The table lists the minimum direct gaps of 12 crystals of four elements, as calculated with BLYP in Quantum ESPRESSO 7.5. All crystal structures had first been relaxed with PBE before the values were calculated. The mean atomic mass is not a result of the calculations but follows directly from the formula.

| crystal | structure | mean atomic mass (u) | minimum direct gap (eV) |
|---|---|---|---|
| LuYGaN3 | Imm2 | 63 | 1.56 |
| TiSnPb2O6 | P4mm | 68 | 2.35 |
| ScZn3InO6 | R3m | 41 | 1.39 |
| LaBi2ClO4 | P4/mmm | 82 | 1.66 |
| AlGa2BN4 | Cm | 29 | 2.80 |
| KHf2BiO6 | Amm2 | 70 | 3.87 |
| WSi2PbO8 | Pm | 48 | 0.69 |
| NaLiAs2F12 | R-3m | 25 | 4.76 |
| CsRbClF | P4mm | 68 | 4.86 |
| TiSnPb2O6 | Pmm2 | 68 | 1.97 |
| La2ScInO6 | R3 | 53 | 4.22 |
| Rb2CaMgF6 | Fm-3m | 35 | 6.87 |

The largest minimum direct gap in the table is found for Rb2CaMgF6 (6.87 eV), the smallest for WSi2PbO8 (0.69 eV). No systematic connection is found between the mean atomic mass and the minimum direct gap of the crystals listed. It cannot be concluded from calculations of this kind that all of these crystals can be made. Some exist only on paper.